Here 8 point defects in crystals that contain selenium appear with their change in volume per atom and distance to the site's neighbours, each computed with MACE-MPA-0 using MACE.

```
crystal	crystal structure	defect	change in volume (%)	mean distance to neighbours (Å)
GaCuHg2Se4	I-42m	Sb-doped, cell of 32 atoms	1.57	2.85
Ga2HgSe4	I-4	5% Bi	1.73	2.77
HfSiSe	P4/nmm	Br-doped, −1% biaxial strain in the (001) plane, cell of 48 atoms	1.57	2.77
Zn2SeS	P3m1	25% Sb	2.17	2.65
Ag2HgSiSe2S2	C2	Sb-doped, cell of 32 atoms	1.03	2.56
CoSe2	Pa-3	12.5% Cl	0.04	2.55
Cd3Hg2Se2S3	R3m	P-doped, cell of 40 atoms	0.13	2.51
Zn4Se3S	Cm	16.7% As	0.36	2.43
```

In most pairs of crystals, the one with the larger distance to the site's neighbours also has the larger change in volume per atom. Sb-doped GaCuHg2Se4 and Zn2SeS with 25% Sb go against this tendency: Sb-doped GaCuHg2Se4 has the larger distance to the site's neighbours (2.85 Å against 2.65 Å), yet its change in volume per atom is smaller (1.57 % against 2.17 %). CoSe2 with 12.5% Cl and Zn4Se3S with 16.7% As form one more exception. CoSe2 with 12.5% Cl has the larger distance to the site's neighbours, 2.55 Å against 2.43 Å, but the change in volume per atom of CoSe2 with 12.5% Cl, at 0.04 %, is smaller than the 0.36 % we find for Zn4Se3S with 16.7% As. Zn2SeS with 25% Sb has the largest change in volume per atom in the table, 2.17 %, and CoSe2 with 12.5% Cl the smallest, 0.04 %.